Computed density and mean nearest-neighbour distance for crystals of space group P-43m

The table below lists the density and mean nearest-neighbour distance of 14 crystals of space group P-43m, all calculated with LAK in VASP.

```
crystal   density (g/cm³)  mean nearest-neighbour distance (Å)
Sn3C5                 6.5                               1.8852
SiSn3C4               6.1                               2.0382
Ge3C5                 5.5                               1.7982
BeCd3Se4              5.1                               2.4528
Si3SnC4               4.4                               1.9493
Al3SbN4               4.3                               1.9825
Al3InAs4              4.1                               2.5157
Si3Ge5                4.1                               2.4447
Al3AsN4               3.7                               1.9509
Sc3AlN4               3.3                               2.0142
Si3C5                 3.2                               1.7520
TiInF4                3.0                               1.9910
AlB3P4                2.7                               2.0682
Al3BP4                2.4                               2.1854
```

- In this table, density and mean nearest-neighbour distance show no clear relation to each other.
- Of all entries, Sn3C5 has the highest density at 6.5 g/cm³, and Al3BP4 has the lowest density at 2.4 g/cm³.
- In the series Si3C5 3.2 g/cm³, Ge3C5 5.5 g/cm³, Sn3C5 6.5 g/cm³, only one element changes, moving down its group, and the density rises at every step.
- Splitting the table, the 3 entries that contain tin come out at a mean density of 5.7 g/cm³, compared with 3.8 g/cm³ for the remainder.